# Films that contain tellurium: computed mean nearest-neighbour distance, surface energy and band gap

The following mean nearest-neighbour distance, surface energy and band gap of 6 films that contain tellurium were calculated with CP2K at the PBE+D3(BJ) level.

| crystal | crystal structure | film | mean nearest-neighbour distance (Å) | surface energy (J/m²) | band gap (eV) |
|---|---|---|---|---|---|
| ZnCdTe2(110) | I-42d | 11.1 Å | 2.67 | 0.4 | 1.6 |
| TeO2(001) | P4_32_12 | 5.6 Å | 1.96 | 1.0 | 0.8 |
| Bi2TeO2(101) | I4/mmm | 3.8 Å | 2.36 | 0.7 | 1.0 |
| CuTe(110) | rock salt | 7.6 Å | 2.66 | 0.9 | 0.0 |
| Hg2TeSe(110) | Pmc2_1 | 3.9 Å | 2.68 | 0.2 | 1.0 |
| BiSb3Te4Se2(010) | Cm | 4.2 Å | 2.74 | 0.4 | 1.2 |

ZnCdTe2(110) has the largest band gap in the table (1.6 eV), and CuTe(110) has the smallest band gap (0.0 eV). A larger band gap generally goes with a lower surface energy across these crystals. ZnCdTe2(110) and Hg2TeSe(110) go against this tendency: ZnCdTe2(110) has the larger band gap (1.6 eV against 1.0 eV), yet its surface energy is higher (0.4 J/m² against 0.2 J/m²).